# Calculated product of resistivity and mean free path, maximum atomic spin moment, mean nearest-neighbour distance and Drude plasma energy of crystals that contain iron

This entry collects calculated values of the product of resistivity and mean free path, maximum atomic spin moment, mean nearest-neighbour distance and Drude plasma energy for 6 crystals that contain iron. All calculations were carried out in VASP at the PBEsol level.

\begin{tabular}{lrrrrr}
\hline
crystal & structure & resistivity × mean free path (×10⁻¹⁶ Ω m²) & max. spin moment of an atom (μB) & mean nearest-neighbour distance (Å) & Drude plasma energy (eV) \\
\hline
Fe2Ni & antifluorite & 7.545 & 2.74 & 2.3372 & 5.366 \\
VBeFe2 & Heusler & 8.888 & 0.53 & 2.3512 & 3.988 \\
Fe3W & Fm-3m & 8.015 & 2.49 & 2.4952 & 4.374 \\
FeW & P4/mmm & 9.935 & 2.53 & 2.5673 & 4.475 \\
FeCoPd2 & P2/m & 7.689 & 2.95 & 2.6222 & 6.165 \\
Fe2PdPt & I4/mmm & 8.237 & 2.87 & 2.6479 & 6.157 \\
\hline
\end{tabular}

The maximum atomic spin moment ranges from 0.53 μB for VBeFe2 to 2.95 μB for FeCoPd2. Sorted by maximum atomic spin moment, the crystals appear in exactly the same order as when sorted by Drude plasma energy, without exception.